The maximum shift of a host atom, maximum gap near the Fermi level and outward shift of the neighbours shown here were calculated for 14 point defects in crystals that contain aluminium with VASP 6.6.1 at the PBEsol level.

```
crystal       crystal structure                                                      defect  max. shift of a host atom (Å)  max. gap near the Fermi level (eV)  mean outward shift of neighbours (Å)
Al3In2As5                   R3m                  As vacancy (site 4 of 5), cell of 29 atoms                           0.49                                 0.4                                 -0.31
AlInAs2                     R3m                  Al vacancy (site 1 of 2), cell of 31 atoms                           0.80                                 0.3                                 -0.27
Al2SiO5                     P-1                  O vacancy (site 3 of 10), cell of 31 atoms                           0.21                                 4.0                                 -0.21
Al3SbAs2                  I-4m2                         As-on-Sb antisite, cell of 30 atoms                           0.15                                 1.2                                 -0.15
AlGaIn2P4                   R3m           Ga-on-In antisite (site 2 of 2), cell of 32 atoms                           0.15                                 0.8                                 -0.13
AlGaIn2O6                    R3           Ga-on-In antisite (site 1 of 2), cell of 40 atoms                           0.16                                 2.1                                 -0.11
Al6InAs2P5                 Imm2  P-on-As antisite (next to 2 Al and 2 In), cell of 28 atoms                           0.06                                 1.2                                 -0.06
AlGaInN3                   Imm2         N vacancy (next to 2 Ga and 2 In), cell of 29 atoms                           0.22                                 1.9                                 -0.05
GaAlSb2                    P3m1           Ga-on-Al antisite (site 3 of 3), cell of 36 atoms                           0.02                                 0.3                                 -0.02
Sc4Al3GaN8                   Pm         N vacancy (next to 2 Ga and 4 Sc), cell of 31 atoms                           0.07                                 0.4                                  0.03
AlInSn2O6                    R3                                In vacancy, cell of 39 atoms                           0.75                                 1.0                                  0.12
Al2Ga3Sb3As2               Imm2                         Sb-on-As antisite, cell of 30 atoms                           0.16                                 0.4                                  0.14
InAlN2                    I-42d                                 N vacancy, cell of 31 atoms                           0.20                                 1.6                                  0.19
GaAl3N4                   P-43m                                Al vacancy, cell of 31 atoms                           0.21                                 2.5                                  0.21
```

Knowing the outward shift of the neighbours of a crystal in this table says little about its maximum shift of a host atom.